## Films with (11-20) faces: mean nearest-neighbour distance and surface energy

In the table, 18 films with (11-20) faces are given with their mean nearest-neighbour distance and surface energy, which were obtained from MACE-MPA-0 calculations in MACE 0.3.16.

```
crystal            crystal structure    film  mean nearest-neighbour distance (Å)  surface energy (J/m²)
Ti3WC4(11-20)                   R-3m   7.7 Å                                2.084                    3.1
Ga2BiP(11-20)                    R3m   4.2 Å                                2.452                    0.3
Ag3Pd(11-20)                   P-6m2   8.4 Å                                2.797                    1.0
Mg3P2(11-20)                   P-3m1  10.3 Å                                2.559                    0.8
AlInCO(11-20)                   P3m1   3.5 Å                                1.900                    0.5
Zn3Cd2S5(11-20)                  R3m   7.8 Å                                2.357                    0.3
LuZrHf2(11-20)                 P-6m2   9.7 Å                                3.062                    1.4
AlCoNi(11-20)                   P3m1   5.2 Å                                2.387                    1.8
YZnPO(11-20)                    R-3m   7.7 Å                                2.293                    0.9
PdRuSi4(11-20)                  R-3m   6.1 Å                                2.434                    1.1
ZnSnSb2(11-20)                   R3m   4.4 Å                                2.710                    0.3
MgO(11-20)                  P6_3/mmc  10.5 Å                                2.002                    1.1
Zn5TeSe2S2(11-20)                R3m   7.9 Å                                2.392                    0.2
Si2GeC(11-20)                   P3m1   6.8 Å                                2.013                    0.7
In3Pd2(11-20)                  P-3m1   6.8 Å                                2.754                    0.7
MgZn3Se2S2(11-20)               P3m1   7.8 Å                                2.372                    0.3
Sc2In(11-20)                P6_3/mmc   5.0 Å                                3.024                    0.9
Al3Cu4(11-20)                   R-3m   5.4 Å                                2.521                    1.1
```

The mean nearest-neighbour distance of LuZrHf2(11-20), 3.062 Å, is the largest value in the table. At the other end, 1.900 Å is obtained for AlInCO(11-20). Between surface energy and mean nearest-neighbour distance, no clear connection can be made out for these crystals.